I used VASP with PBE to calculate the mean nearest-neighbour distance, minimum direct gap and formation energy of the 11 crystals of space group P4/mmm in this table.

| crystal | mean nearest-neighbour distance (Å) | minimum direct gap (eV) | formation energy (eV/atom) |
|---|---|---|---|
| Tl2SnPbI6 | 3.3653 | 0.8 | -0.6129 |
| Rb2SnPbI6 | 3.4092 | 0.8 | -1.0296 |
| KLaHf2Se6 | 2.7990 | 0.6 | -1.3496 |
| Cs2SnPbBr6 | 3.2093 | 1.1 | -1.3524 |
| ScAlN2 | 2.1656 | 0.7 | -1.3855 |
| Li2NbSbO6 | 2.1242 | 1.8 | -1.9483 |
| LuNbPb2O6 | 2.1995 | 0.6 | -2.1454 |
| CaZrSO2 | 2.3339 | 2.6 | -2.6216 |
| CsLaNb2O7 | 2.1263 | 1.9 | -2.8817 |
| CsLaTi2O6 | 2.1524 | 1.7 | -2.9267 |
| KYZr2O6 | 2.2174 | 3.0 | -3.0989 |

Of all entries, Rb2SnPbI6 comes out with the largest mean nearest-neighbour distance (3.4092 Å). The smallest mean nearest-neighbour distance is that of Li2NbSbO6, at 2.1242 Å. Sorting by mean nearest-neighbour distance roughly sorts by formation energy too, since larger mean nearest-neighbour distances tend to come with higher formation energies. An exception is KYZr2O6: its mean nearest-neighbour distance is larger than that of Li2NbSbO6 (2.2174 Å against 2.1242 Å), yet its formation energy is lower (-3.0989 eV/atom against -1.9483 eV/atom). ScAlN2 and CsLaTi2O6 have nearly the same mean nearest-neighbour distance (2.1656 Å and 2.1524 Å) but clearly different formation energies: -1.3855 eV/atom and -2.9267 eV/atom.